**Electron affinity and minimum direct gap across films with (11-20) faces**

Tabulated are calculated electron affinity and minimum direct gap (LDA, VASP) for 13 films with (11-20) faces. Before these calculations, each structure was relaxed with PBEsol.

```
crystal          crystal structure             film  electron affinity (eV)  minimum direct gap (eV)
MgZnSe2(11-20)                P3m1            4.1 Å                     3.6                     2.80
AlBN2(11-20)                  P3m1            4.3 Å                     3.4                     1.89
NaBiS2(11-20)                 R-3m            8.0 Å                     3.3                     1.88
GeSn(11-20)                   P3m1  4.3 Å, H-capped                     3.7                     1.71
GaSb(11-20)               wurtzite            8.6 Å                     4.1                     1.22
In2TeC(11-20)                  R3m            3.9 Å                     4.2                     1.21
CdHgTeSe(11-20)               P3m1            6.7 Å                     4.5                     1.20
Al2AsP(11-20)                  R3m           13.8 Å                     4.8                     1.19
AlGaSbAs(11-20)               P3m1            6.3 Å                     4.8                     0.82
ZnSnTeC(11-20)                 R3m            3.8 Å                     4.6                     0.81
InBP2(11-20)                   R3m            7.3 Å                     4.7                     0.73
ZnGeN2(11-20)                  R3m            8.0 Å                     5.3                     0.46
CaPbS2(11-20)                 R-3m            6.1 Å                     3.9                     0.25
```

The electron affinity is largest for ZnGeN2(11-20), at 5.3 eV, and smallest for NaBiS2(11-20), at 3.3 eV. Crystals with a larger electron affinity mostly have a smaller minimum direct gap. Counter to this, the minimum direct gap of Al2AsP(11-20) (1.19 eV) is larger than that of CaPbS2(11-20) (0.25 eV), although Al2AsP(11-20) has the larger electron affinity (4.8 eV against 3.9 eV).